Using MACE 0.3.16 at the MACE-MPA-0 level, I obtained the Young's modulus and transverse speed of sound of 15 crystals of space group P31m, as listed below.

| crystal | Young's modulus (GPa) | transverse speed of sound (km/s) |
|---|---|---|
| Si5SnC6 | 329.02 | 5.8 |
| B6P5N | 239.57 | 5.8 |
| Al3B3SbP2N3 | 139.59 | 3.9 |
| Si9Ge2Sn | 117.10 | 3.8 |
| Si3GePb2C6 | 211.34 | 3.5 |
| Al3GaIn2P6 | 100.29 | 3.3 |
| Al3B3Sb2PN3 | 115.09 | 3.2 |
| AlIn5N6 | 151.89 | 3.1 |
| Si8GeSn3 | 84.21 | 2.9 |
| Mg2Zn3CdO6 | 94.08 | 2.7 |
| Mg2Zn3CdS6 | 63.35 | 2.6 |
| MgZn3Cd2O6 | 81.47 | 2.3 |
| ZnBe3Cd2Te3Se3 | 68.24 | 2.3 |
| Eu3Zn6As5P | 80.32 | 2.2 |
| In6As5N | 62.59 | 2.1 |

In most cases, the crystal with the higher Young's modulus also has the higher transverse speed of sound. One counterexample is Si3GePb2C6 compared with Al3B3SbP2N3. Its Young's modulus is higher (211.34 GPa versus 139.59 GPa), while its transverse speed of sound is lower (3.5 km/s versus 3.9 km/s). Likewise, AlIn5N6 has a higher Young's modulus than Si9Ge2Sn (151.89 GPa against 117.10 GPa), but I find its transverse speed of sound to be lower: 3.1 km/s against 3.8 km/s.